Below are the density and volume per atom of 18 crystals that contain oxygen, each obtained from a PET-OMat-S calculation in UPET.

```json
[
  {"crystal": "Hf3VO8 (Cmmm)", "density (g/cm³)": 9.416, "volume per atom (Å³)": 10.5},
  {"crystal": "Bi2O3 (Pn-3m)", "density (g/cm³)": 8.871, "volume per atom (Å³)": 17.4},
  {"crystal": "Li2CuW2O8 (P-1)", "density (g/cm³)": 6.441, "volume per atom (Å³)": 11.4},
  {"crystal": "Y2AlRuO6 (Fm-3m)", "density (g/cm³)": 6.009, "volume per atom (Å³)": 11.1},
  {"crystal": "MnGeO3 (R-3)", "density (g/cm³)": 5.330, "volume per atom (Å³)": 10.9},
  {"crystal": "ScGa3O6 (Cm)", "density (g/cm³)": 5.244, "volume per atom (Å³)": 11.1},
  {"crystal": "CeO2 (I4_1/amd)", "density (g/cm³)": 5.234, "volume per atom (Å³)": 18.2},
  {"crystal": "ScTi2AgO6 (I-42m)", "density (g/cm³)": 5.172, "volume per atom (Å³)": 11.1},
  {"crystal": "HfTi3O8 (C222)", "density (g/cm³)": 5.048, "volume per atom (Å³)": 12.3},
  {"crystal": "LiCoO2 (P4/mmm)", "density (g/cm³)": 4.762, "volume per atom (Å³)": 8.5},
  {"crystal": "LiNiO2 (R-3m)", "density (g/cm³)": 4.672, "volume per atom (Å³)": 8.7},
  {"crystal": "Ta2NbVO10 (Amm2)", "density (g/cm³)": 4.656, "volume per atom (Å³)": 17.0},
  {"crystal": "CaY2CrO6 (R-3)", "density (g/cm³)": 4.637, "volume per atom (Å³)": 13.1},
  {"crystal": "Na6WSnO8 (P2)", "density (g/cm³)": 4.606, "volume per atom (Å³)": 12.8},
  {"crystal": "PrH3O3 (P6_3/m)", "density (g/cm³)": 4.539, "volume per atom (Å³)": 10.0},
  {"crystal": "RbAgO (I4/mmm)", "density (g/cm³)": 4.538, "volume per atom (Å³)": 25.5},
  {"crystal": "Mg2VO3 (Immm)", "density (g/cm³)": 4.048, "volume per atom (Å³)": 10.1},
  {"crystal": "Y3VO6 (P-62m)", "density (g/cm³)": 3.973, "volume per atom (Å³)": 17.3}
]
```

Of all entries, RbAgO shows the largest volume per atom (25.5 Å³) and LiCoO2 the smallest volume per atom (8.5 Å³). In this set, the volume per atom is no guide to the density. The density follows from the mean atomic mass (u) over the volume per atom (Å³), times 1.6605 for g/cm³. The volume per atom of Bi2O3 and of Y3VO6 is almost equal, 17.4 Å³ against 17.3 Å³. The density is not: 8.871 g/cm³ against 3.973 g/cm³.